## Calculated effective electron mass and band gap of crystals of three elements

Using ABINIT at the PBE level, the effective electron mass and band gap were worked out for 8 crystals of three elements, as the table shows. The atomic positions and cells came from an earlier relaxation with LDA. Unlike the other columns, the mean atomic mass required no calculation beyond the formula.

<table>
<tr><th>crystal</th><th>structure</th><th>mean atomic mass (u)</th><th>electron mass (mₑ)</th><th>band gap (eV)</th></tr>
<tr><td>BaHI</td><td>P4/nmm</td><td>88.4</td><td>0.455</td><td>2.44</td></tr>
<tr><td>LuInN2</td><td>P3m1</td><td>79.5</td><td>0.154</td><td>0.91</td></tr>
<tr><td>Rb3ICl2</td><td>P-6m2</td><td>75.7</td><td>0.399</td><td>3.63</td></tr>
<tr><td>YInN2</td><td>P3m1</td><td>57.9</td><td>0.125</td><td>0.63</td></tr>
<tr><td>ScInN2</td><td>P3m1</td><td>46.9</td><td>0.215</td><td>1.62</td></tr>
<tr><td>Na3ICl2</td><td>P-6m2</td><td>44.5</td><td>0.380</td><td>2.64</td></tr>
<tr><td>MgZnO2</td><td>P4/mmm</td><td>30.4</td><td>0.254</td><td>1.79</td></tr>
<tr><td>AlB3P4</td><td>P-43m</td><td>22.9</td><td>0.365</td><td>0.89</td></tr>
</table>

- The band gap and the effective electron mass tended to go up together in this table.
- One exception was ScInN2 compared with AlB3P4. Its band gap was larger, at 1.62 eV versus 0.89 eV, but its effective electron mass, at 0.215 mₑ, was smaller than the 0.365 mₑ of AlB3P4.
- Among the 3 crystals that contain iodine, the band gap averaged 2.90 eV, against 1.17 eV among the rest.
- The band gap ranged from 0.63 eV for YInN2 to 3.63 eV for Rb3ICl2.

As is typical for PBE, the calculated band gaps tended to fall below measured values.